## Table of longitudinal speed of sound, Debye temperature, volume per atom and maximum zone-centre phonon frequency without LO shift for crystals that contain vanadium

For 9 crystals that contain vanadium, the longitudinal speed of sound, Debye temperature, volume per atom and maximum zone-centre phonon frequency without LO shift below were calculated with PET-OMAD-S using UPET 0.3.1.

| crystal | longitudinal speed of sound (km/s) | elastic Debye temperature (K) | volume per atom (Å³) | max. phonon at Γ, no LO shift (cm⁻¹) |
|---|---|---|---|---|
| Ti4V3N7 (C2/m) | 8.91 | 793 | 8.93 | 633.79 |
| Nb3VC2N2 (R3m) | 7.71 | 623 | 10.28 | 655.45 |
| Ta5VC6 (P-3m1) | 6.22 | 527 | 10.58 | 697.49 |
| Zr3VC2N2 (R3m) | 7.95 | 683 | 11.31 | 648.25 |
| V3Ga3N8 (P-6) | 6.96 | 441 | 12.82 | 917.02 |
| VCoSi (half-Heusler) | 7.48 | 588 | 12.87 | 365.86 |
| V3Ir (Pm-3n) | 5.95 | 450 | 13.21 | 313.88 |
| HfV4Si3 (I4/mcm) | 6.55 | 514 | 13.79 | 485.38 |
| VW2 (Fmmm) | 4.96 | 338 | 14.86 | 267.66 |

A higher Debye temperature tends to go with a higher longitudinal speed of sound. Against this, Ta5VC6 has a higher Debye temperature than V3Ga3N8 (527 K against 441 K) but a lower longitudinal speed of sound (6.22 km/s against 6.96 km/s).